This table gives computed volumes per atom for 16 crystals that contain hafnium. The calculations used PBE as implemented in VASP. We list the mean atomic mass for reference. It derives from the formula, not from the calculations.

<table>
<tr><th>crystal</th><th>structure</th><th>mean atomic mass (u)</th><th>volume per atom (Å³)</th></tr>
<tr><td>Hf2B5</td><td>P-3m1</td><td>58.72</td><td>11.1</td></tr>
<tr><td>HfB3</td><td>Im-3m</td><td>52.73</td><td>11.8</td></tr>
<tr><td>HfAl2N3</td><td>P6_3mc</td><td>45.75</td><td>12.2</td></tr>
<tr><td>HfB2</td><td>I4/mmm</td><td>66.70</td><td>12.2</td></tr>
<tr><td>Hf3C2</td><td>P6_3/mmc</td><td>111.90</td><td>15.3</td></tr>
<tr><td>Zr4HfC3</td><td>P-43m</td><td>72.43</td><td>16.4</td></tr>
<tr><td>HfWS5</td><td>P4/mmm</td><td>74.66</td><td>16.6</td></tr>
<tr><td>HfMo3</td><td>Cu3Au type</td><td>116.59</td><td>17.4</td></tr>
<tr><td>Hf3Cd</td><td>Fm-3m</td><td>161.97</td><td>21.5</td></tr>
<tr><td>Hf2Si3</td><td>P6/mmm</td><td>88.25</td><td>23.2</td></tr>
<tr><td>K2HfSe3</td><td>P-3m1</td><td>82.27</td><td>24.1</td></tr>
<tr><td>Hf2As3</td><td>Pm-3m</td><td>116.35</td><td>25.5</td></tr>
<tr><td>HfPb2</td><td>I4/mmm</td><td>197.63</td><td>25.8</td></tr>
<tr><td>ZrHf2Ge3</td><td>P4/mmm</td><td>111.02</td><td>26.6</td></tr>
<tr><td>Hf4Br</td><td>Pm-3m</td><td>158.77</td><td>29.0</td></tr>
<tr><td>NdHf</td><td>P6_3/mmc</td><td>161.37</td><td>38.8</td></tr>
</table>

A higher mean atomic mass usually goes with a larger volume per atom in this set. Hf3Cd and ZrHf2Ge3 run against this trend. Hf3Cd has the higher mean atomic mass (161.97 u against 111.02 u). Yet its volume per atom is smaller (21.5 Å³ against 26.6 Å³). Among these crystals, the volume per atom is largest for NdHf (38.8 Å³). It is smallest for Hf2B5 (11.1 Å³).